### The formation energy and volume per atom of crystals that contain antimony from calculation

Collected below are the formation energy and volume per atom of 15 crystals that contain antimony, obtained from PBE calculations carried out with VASP 6.6.1. Unlike the other columns, the mean atomic mass requires no calculation, since it is fixed by the formula.

| crystal | structure | formation energy (eV/atom) | mean atomic mass (u) | volume per atom (Å³) |
|---|---|---|---|---|
| TaBiSb2O10 | Pm | -1.43 | 57 | 14.97 |
| V4Si3Sb5 | P-4m2 | -0.13 | 75 | 17.66 |
| Nb8Co2PdSb4 | I-42m | -0.29 | 97 | 18.40 |
| Mo2SbS2 | P2_1/m | -0.54 | 76 | 19.34 |
| AlIn4Sb2N3 | R3m | -0.08 | 77 | 20.29 |
| InAu2SnSb2 | R3m | -0.07 | 145 | 26.28 |
| Y4AlGaSb6 | Pm | -0.56 | 99 | 30.39 |
| In4Bi3Sb | Pmma | 0.00 | 151 | 30.74 |
| Al4InSb5 | Imm2 | -0.15 | 83 | 31.37 |
| ZnSnSb2 | I-42d | -0.06 | 107 | 32.71 |
| BaHfBiSb | R3m | -0.60 | 162 | 33.56 |
| In4Sb3P | Pmm2 | -0.12 | 107 | 33.76 |
| La2Y2Bi3Sb | Pmm2 | -1.04 | 151 | 33.83 |
| TaSbSe5 | P2/m | -0.22 | 100 | 38.59 |
| BaSbBr | Fmmm | -1.25 | 113 | 39.33 |

No crystal in the table exceeds BaSbBr in volume per atom (39.33 Å³), and none falls below TaBiSb2O10 (14.97 Å³). Crystals with a higher mean atomic mass tend to have a larger volume per atom as well. The tendency is not without exceptions. Thus In4Bi3Sb has a higher mean atomic mass than TaSbSe5 (151 u against 100 u), yet its volume per atom is smaller: 30.74 Å³ compared with 38.59 Å³.

It should be kept in mind that calculations like these cannot tell whether all of the crystals can be made. Several exist only on paper.